# Longitudinal speed of sound, bulk modulus and lattice parameter a of crystals of the Cu3Au type

The table below lists the longitudinal speed of sound, bulk modulus and lattice parameter a of 17 crystals of the Cu3Au type, all calculated with CHGNet 0.3.0 in the chgnet package.

```
crystal,longitudinal speed of sound (km/s),bulk modulus (GPa),a (Å)
LaIn3,2.610,45,4.7941
LuIn3,2.716,58,4.6082
GdIn3,2.854,57,4.6741
Ag3Au,2.998,85,4.1595
MgAg3,3.080,57,4.1705
Au3Pd,3.138,146,4.1117
MnPt3,3.224,152,3.9351
Pt3Pb,3.349,181,4.1328
LaPd3,3.543,104,4.2312
TmMg3,3.688,39,4.6320
Fe3Ge,3.943,105,3.6010
MgZr3,3.974,76,4.4854
Fe3Sn,4.155,107,3.8203
Cu3Pd,4.345,142,3.7128
Ni3Sb,5.074,196,3.7247
NbRh3,5.213,237,3.9087
Ru3Mo,5.229,268,3.8611
```

The lattice parameters a range from 3.6010 Å for Fe3Ge to 4.7941 Å for LaIn3. In general, the lattice parameter a falls as the bulk modulus rises, though not in every case. A case that does not fit is the comparison of Pt3Pb (bulk modulus 181 GPa, lattice parameter a 4.1328 Å) with Fe3Ge (bulk modulus 105 GPa, lattice parameter a 3.6010 Å), where the higher bulk modulus is accompanied by a larger lattice parameter a. For the 3 entries that contain indium, the lattice parameter a averages 4.6921 Å. The corresponding mean for the other entries is 4.0348 Å.